Table of elastic constant C33, elastic constant C11 and formation energy for crystals of space group P4mm

The table lists the elastic constant C33, elastic constant C11 and formation energy of 18 crystals of space group P4mm, calculated with MACE-MPA-0 in MACE.

| crystal | C33 (GPa) | C11 (GPa) | formation energy (eV/atom) |
|---|---|---|---|
| Ag3Ir3Sb2 | 98.1 | 177.76 | 0.15 |
| FeCoNi2 | 277.1 | 312.03 | −0.02 |
| Mn2AlGaSn2 | 138.8 | 116.86 | −0.08 |
| Fe3CoPt | 254.5 | 286.91 | −0.09 |
| MnAl2Mo3 | 231.6 | 280.95 | −0.17 |
| AlNi2Sb | 207.5 | 99.55 | −0.18 |
| ZrTaZnPd | 147.6 | 136.95 | −0.19 |
| Al2CoCu | 251.7 | 109.46 | −0.22 |
| CeTi2Sn2Sb | 68.6 | 82.01 | −0.27 |
| YTaCu2Si4 | 203.8 | 184.16 | −0.35 |
| CeTi2Ge2Sb | 87.9 | 90.76 | −0.44 |
| Li2Fe2AsP | 108.6 | 124.08 | −0.54 |
| NaLiFe2P2 | 49.2 | 136.55 | −0.57 |
| Al3CoNiRu | 302.2 | 284.10 | −0.65 |
| TiTaNbIr9 | 571.7 | 581.74 | −0.67 |
| HfAlCoRh | 213.9 | 233.09 | −0.73 |
| Zr2HfVN4 | 419.5 | 420.34 | −1.55 |
| LaYCu2Te2O2 | 91.4 | 139.35 | −1.92 |

No evident pattern links the elastic constant C11 to the formation energy among these crystals. Nearly equal in elastic constant C11 (136.95 GPa and 139.35 GPa), ZrTaZnPd and LaYCu2Te2O2 differ clearly in formation energy (−0.19 eV/atom and −1.92 eV/atom).